Each row of the table is one of 10 crystals that contain sulfur. The columns give the volume per atom, density and basal-plane Drude plasma energy. These are results of r2SCAN calculations in the unnamed plane-wave code.

```
crystal  structure  volume per atom (Å³)  density (g/cm³)  basal-plane Drude plasma energy (eV)
VS         WC type                 13.13              5.2                                   4.1
NbS      NiAs type                 15.61              6.6                                   6.4
LiTiS2       P-3m1                 15.87              3.1                                   4.4
TiAgS2       P-3m1                 17.51              5.2                                   4.1
ZrS         P4/nmm                 18.02              5.7                                   6.8
Sc2GeS        R-3m                 19.48              4.1                                   3.0
Zr2S      P6_3/mmc                 20.44              5.8                                   2.6
KTiS2        P-3m1                 20.71              3.0                                   3.6
Y3Sb2S       P-3m1                 26.85              5.6                                   3.7
CsS2        I4/mmm                 35.51              3.1                                   1.6
```

Compare the volume per atom with the basal-plane Drude plasma energy. Where the volume per atom is larger, the basal-plane Drude plasma energy tends to be lower. The tendency does not hold for ZrS and VS. The volume per atom of ZrS is 18.02 Å³, that of VS is 13.13 Å³. The basal-plane Drude plasma energy of ZrS is 6.8 eV, that of VS is 4.1 eV, so it is higher for ZrS.